**Films with (010) faces, with calculated ionisation energy, minimum direct gap and electron affinity**

This table holds calculated ionisation energy, minimum direct gap and electron affinity for 13 films with (010) faces. The method was r2SCAN, and the program VASP.

<table>
<tr><th>crystal</th><th>crystal structure</th><th>film</th><th>ionisation energy (eV)</th><th>minimum direct gap (eV)</th><th>electron affinity (eV)</th></tr>
<tr><td>Si3Ge(010)</td><td>Pmc2_1</td><td>13.4 Å, H-capped</td><td>4.533</td><td>0.892</td><td>3.640</td></tr>
<tr><td>AlGaIn4As6(010)</td><td>Cm</td><td>12.6 Å</td><td>5.082</td><td>1.070</td><td>4.012</td></tr>
<tr><td>GaAlSb2(010)</td><td>Pmc2_1</td><td>7.5 Å</td><td>4.926</td><td>1.082</td><td>3.950</td></tr>
<tr><td>SrCaZn4P4(010)</td><td>C2/m</td><td>6.0 Å</td><td>4.207</td><td>1.217</td><td>3.106</td></tr>
<tr><td>BiSI(010)</td><td>Pnma</td><td>6.2 Å</td><td>5.798</td><td>1.816</td><td>4.026</td></tr>
<tr><td>Cd5Se2S3(010)</td><td>Cm</td><td>8.4 Å</td><td>6.142</td><td>1.952</td><td>4.190</td></tr>
<tr><td>Lu2Se3(010)</td><td>Immm</td><td>11.0 Å</td><td>5.837</td><td>1.971</td><td>3.906</td></tr>
<tr><td>CdBiS2Br(010)</td><td>C2/m</td><td>8.0 Å</td><td>6.387</td><td>2.343</td><td>4.109</td></tr>
<tr><td>Ta2O5(010)</td><td>Cmmm</td><td>13.1 Å</td><td>5.869</td><td>2.438</td><td>4.486</td></tr>
<tr><td>Y2O3(010)</td><td>Pccn</td><td>18.2 Å</td><td>3.945</td><td>2.438</td><td>1.530</td></tr>
<tr><td>Ga3AlN4(010)</td><td>Cm</td><td>6.3 Å</td><td>6.063</td><td>2.441</td><td>3.639</td></tr>
<tr><td>AlGaIn2P4(010)</td><td>Cm</td><td>4.0 Å</td><td>5.835</td><td>2.471</td><td>3.583</td></tr>
<tr><td>HfSnO4(010)</td><td>Pnc2</td><td>4.9 Å</td><td>7.961</td><td>2.812</td><td>5.148</td></tr>
</table>

- Of all entries, HfSnO4(010) has the largest electron affinity (5.148 eV) and Y2O3(010) the smallest (1.530 eV).
- The data show that a higher ionisation energy is usually found alongside a larger electron affinity.
- Against the tendency, AlGaIn4As6(010) shows a larger electron affinity than Ga3AlN4(010) (4.012 eV against 3.639 eV) together with a lower ionisation energy (5.082 eV against 6.063 eV).